We calculate the distance to the site's neighbours, substitution energy and change in volume per atom of 13 antimony-doped crystals with r2SCAN, running the unnamed code, and collect the results in this table.

| crystal | crystal structure | defect | mean distance to neighbours (Å) | substitution energy (eV) | change in volume (%) |
|---|---|---|---|---|---|
| Al4C3 | R-3m | Sb-doped, cell of 63 atoms | 2.44 | 6.60 | 3.964 |
| MgCN2 | P6_3/mmc | Sb-doped, cell of 72 atoms | 2.48 | 6.81 | 2.948 |
| AlN | zinc blende | Sb-doped, cell of 54 atoms | 2.19 | 8.01 | 2.630 |
| Cu3AsS4 | Pmn2_1 | Sb-doped, cell of 32 atoms | 2.52 | 1.76 | 2.602 |
| Mg3TeS2 | P3m1 | Sb-doped, cell of 24 atoms | 3.00 | 3.88 | 2.530 |
| Al2Ga2AsPN2 | P2 | Sb-doped, cell of 32 atoms | 2.51 | 2.27 | 2.485 |
| Ge7Sn | R3m | Sb-doped, cell of 32 atoms | 2.67 | 0.74 | 2.353 |
| InP | wurtzite | Sb-doped, cell of 36 atoms | 2.76 | 0.63 | 1.790 |
| Si7Ge | R3 | Sb-doped, cell of 32 atoms | 2.61 | 0.63 | 1.262 |
| Y2Al3SiSn | Cm | Sb-doped, cell of 28 atoms | 2.98 | -0.28 | 0.004 |
| Ga2CuAgTe2Se2 | C2 | Sb-doped, cell of 40 atoms | 2.60 | 1.11 | -0.093 |
| MgCd2Hg2Te5 | I-4m2 | Sb-doped, cell of 30 atoms | 2.74 | 1.13 | -0.279 |
| Ag3BiTe4 | C2/m | Sb-doped, cell of 24 atoms | 3.00 | 0.63 | -0.562 |

Sb-doped Ag3BiTe4 shows the smallest change in volume per atom (-0.562 %), while Sb-doped Al4C3 shows the largest (3.964 %). The substitution energy and the change in volume per atom tend to rise together: a higher substitution energy usually comes with a larger change in volume per atom. Sb-doped MgCd2Hg2Te5 breaks the pattern relative to Sb-doped InP. Its substitution energy is higher (1.13 eV against 0.63 eV), while its change in volume per atom is smaller (-0.279 % against 1.790 %). Sb-doped AlN and Sb-doped Al4C3 give another counterexample. Compared with Sb-doped Al4C3, Sb-doped AlN shows a higher substitution energy (8.01 eV versus 6.60 eV) together with a smaller change in volume per atom (2.630 % versus 3.964 %). For the 4 crystals that contain tellurium, the change in volume per atom averages 0.399 %, compared with 2.226 % for the rest. The defects are neutral, and their energies refer to atoms exchanged with the pure elements.